Listed below are the formation energy and effective hole mass of 18 crystals that contain zinc. All values were calculated with r2SCAN in the unnamed code.

```
crystal        structure  formation energy (eV/atom)  hole mass (mₑ)
Ta2ZnCdO7           Imma                     -2.4518            1.55
Zn3GaInO6            R3m                     -1.7885            1.08
Zn2Cd2SiGeS8        C2/m                     -0.5844            1.07
Ca2ZnWO6            I4/m                     -2.6655            0.74
ZnBeS2            Pmc2_1                     -1.0944            0.60
Zn6TeS5               C2                     -0.8939            0.40
MgZnSe2              R3m                     -1.1385            0.38
MgZn3Te2Se2           C2                     -0.8208            0.36
ZnGa2Se4             I-4                     -0.7713            0.35
ZnCd3SeS3           Amm2                     -0.8336            0.34
ZnCd3Se2S2          Cmm2                     -0.8092            0.32
Zn4TeSe2S             Cm                     -0.7790            0.29
ZnCd3Se4           P-43m                     -0.7744            0.25
Zn2Hg2SeS3          P3m1                     -0.5456            0.24
Zn3P2               Ia-3                     -0.2474            0.23
Zn2Ge2SbP3            C2                     -0.1882            0.18
Zn2GePbP4            I-4                     -0.1760            0.14
ZnSnAsP       I2_12_12_1                     -0.2646            0.12
```

Of all entries, Ta2ZnCdO7 has the largest effective hole mass and ZnSnAsP the smallest effective hole mass, with 1.55 mₑ and 0.12 mₑ. The crystals with a larger effective hole mass mostly have a lower formation energy. Compared with ZnCd3SeS3, Zn2Cd2SiGeS8 has the larger effective hole mass (1.07 mₑ against 0.34 mₑ), yet its formation energy is higher, at -0.5844 eV/atom against -0.8336 eV/atom. Crystals that contain oxygen (3 in the table) average 1.12 mₑ in effective hole mass, the others 0.35 mₑ.